This entry collects the work function, density of states near the Fermi level and maximum atomic spin moment of 7 films that contain iron. The values are results of LDA calculations performed with SIESTA. All structures used here were first relaxed with PBEsol.

```
crystal,crystal structure,film,work function (eV),DOS within 0.2 eV of the Fermi level (states/eV per atom),max. spin moment of an atom (μB)
FeCo(110),CsCl type,11.9 Å,4.88,0.728,2.82
Fe3NiB2(110),Fmm2,7.2 Å,4.58,0.753,2.65
FeCoB(110),Fmmm,3.5 Å,4.59,0.911,2.58
AlFe3(110),Fm-3m,8.0 Å,4.79,0.949,2.43
FeNi2Pt(110),Pmmm,6.3 Å,5.41,1.061,3.04
Fe2Si(001),I4/mmm,4.4 Å,4.51,1.156,2.04
FeNi(10-10),R-3m,3.6 Å,4.67,1.216,2.95
```

Of the crystals in the table, FeNi2Pt(110) has the largest maximum atomic spin moment, at 3.04 μB, and Fe2Si(001) the smallest, at 2.04 μB. A tendency is apparent: the maximum atomic spin moment is mostly larger in those crystals where the work function is larger. An exception is found in AlFe3(110) and Fe3NiB2(110). The work function of AlFe3(110) is larger (4.79 eV against 4.58 eV), but its maximum atomic spin moment, at 2.43 μB, is smaller than that of Fe3NiB2(110), at 2.65 μB. A mean maximum atomic spin moment of 2.88 μB is found for the 3 crystals that contain nickel, and one of 2.47 μB for all other crystals in the table.